## Calculated mean nearest-neighbour distance and density of states near the Fermi level of crystals of the Cu3Au type

Below, the mean nearest-neighbour distance and density of states near the Fermi level are listed for 12 crystals of the Cu3Au type. These values were obtained from calculations with PBEsol in CP2K. The mean atomic mass is listed for reference. It follows from the formula and is not a result of the calculations.

```
crystal,mean atomic mass (u),mean nearest-neighbour distance (Å),DOS within 0.2 eV of the Fermi level (states/eV per atom)
Co3Pt,93,2.56,1.1
HfRu3,120,2.76,1.1
VPt3,159,2.74,1.1
MnNi3,58,2.49,1.0
ZnPt3,163,2.74,0.8
AlPd3,87,2.73,0.8
HfIr3,189,2.77,0.7
LaTl3,188,3.41,0.5
TiPt3,158,2.76,0.4
LuIn3,130,3.21,0.4
InCd3,113,3.16,0.3
Pt3Sn,176,2.86,0.3
```

A tendency can be seen for the mean nearest-neighbour distance to be smaller where the density of states near the Fermi level is higher. Against this tendency, HfRu3 has a higher density of states near the Fermi level than AlPd3 (1.1 states/eV per atom against 0.8 states/eV per atom) and still a larger mean nearest-neighbour distance (2.76 Å against 2.73 Å). Likewise, LaTl3 does not follow the tendency when set beside Pt3Sn. At 0.5 states/eV per atom, its density of states near the Fermi level is higher than the 0.3 states/eV per atom of Pt3Sn, while its mean nearest-neighbour distance (3.41 Å) is larger than that of Pt3Sn (2.86 Å).